Results for crystals that contain nitrogen: volume per atom, density and density of states near the Fermi level

I computed the volume per atom, density and density of states near the Fermi level for 12 crystals that contain nitrogen with LDA, using SIESTA 5.4.2, and collect the results in the following table. I obtained the mean atomic mass from the formula of each crystal, not from the calculations.

| crystal | structure | volume per atom (Å³) | density (g/cm³) | DOS within 0.2 eV of the Fermi level (states/eV per atom) | mean atomic mass (u) |
|---|---|---|---|---|---|
| Mn2GaNiN | P4/mmm | 10.254 | 8.17 | 0.6 | 50.46 |
| TaVCN | P3m1 | 9.711 | 11.02 | 0.6 | 64.48 |
| Cr2N | P-31m | 9.190 | 7.11 | 1.0 | 39.33 |
| Sn2NCl | P-4m2 | 20.841 | 5.71 | 0.3 | 71.72 |
| Ta2VN3 | R32 | 9.758 | 12.90 | 0.1 | 75.81 |
| VW2CN2 | Amm2 | 9.517 | 13.34 | 0.3 | 76.44 |
| In4Sb2PN | R3m | 26.582 | 5.84 | 0.2 | 93.47 |
| TiMoN | P3m1 | 11.787 | 7.41 | 0.4 | 52.61 |
| Zr4HfN5 | I4/m | 11.545 | 8.82 | 0.3 | 61.34 |
| NbMo3N4 | P2/m | 9.868 | 9.19 | 0.5 | 54.60 |
| Zr2HfMoN4 | Pmm2 | 11.049 | 9.64 | 0.4 | 64.11 |
| NbHN | Pmn2_1 | 9.092 | 6.57 | 0.7 | 35.97 |

I find the highest density of states near the Fermi level for Cr2N (1.0 states/eV per atom) and the lowest for Ta2VN3 (0.1 states/eV per atom). The density of states near the Fermi level and the mean atomic mass tend to move in opposite directions: where the density of states near the Fermi level is higher, the mean atomic mass is mostly lower. I note an exception in TaVCN and TiMoN: TaVCN has the higher density of states near the Fermi level (0.6 states/eV per atom, against 0.4 states/eV per atom for TiMoN), while its mean atomic mass of 64.48 u is higher than the 52.61 u of TiMoN.

The densities here are probably slightly too high, since LDA usually gives volumes slightly smaller than measured.